# Table of minimum direct gap and mean nearest-neighbour distance for crystals that contain boron

Below you'll find 14 crystals that contain boron with their minimum direct gap and mean nearest-neighbour distance. These are calculated values. The method was r2SCAN+D3(BJ), run in VASP 6.6.1.

| crystal | structure | minimum direct gap (eV) | mean nearest-neighbour distance (Å) |
|---|---|---|---|
| BN | wurtzite | 8.99 | 1.56 |
| BPO4 | I-4 | 8.61 | 1.47 |
| AlB2N3 | P-4m2 | 3.93 | 1.66 |
| BSe | P-3m1 | 3.24 | 1.89 |
| BP | wurtzite | 2.94 | 1.95 |
| B4C3 | R-3m | 2.82 | 1.61 |
| BTe | P-3m1 | 2.81 | 1.99 |
| AlBPN | R3m | 2.11 | 1.77 |
| Al2BP3 | P3m1 | 1.61 | 2.16 |
| ScBN2 | R3 | 0.98 | 1.61 |
| AlB7P8 | Pmm2 | 0.81 | 1.87 |
| GaBAs2 | R3m | 0.65 | 2.17 |
| GaBAsP | R3m | 0.62 | 2.15 |
| InBSbAs | R3m | 0.32 | 2.28 |

BN has the largest minimum direct gap in the table, at 8.99 eV. InBSbAs has the smallest, at 0.32 eV. Crystals with a larger minimum direct gap mostly have a smaller mean nearest-neighbour distance. It is a tendency, not a strict rule. Compare BP with ScBN2. BP has the larger minimum direct gap of the two, 2.94 eV against 0.98 eV. Its mean nearest-neighbour distance is still larger, 1.95 Å against 1.61 Å. Split the table by whether the crystals contain arsenic. The 3 that do average 0.53 eV in minimum direct gap, the others 3.53 eV.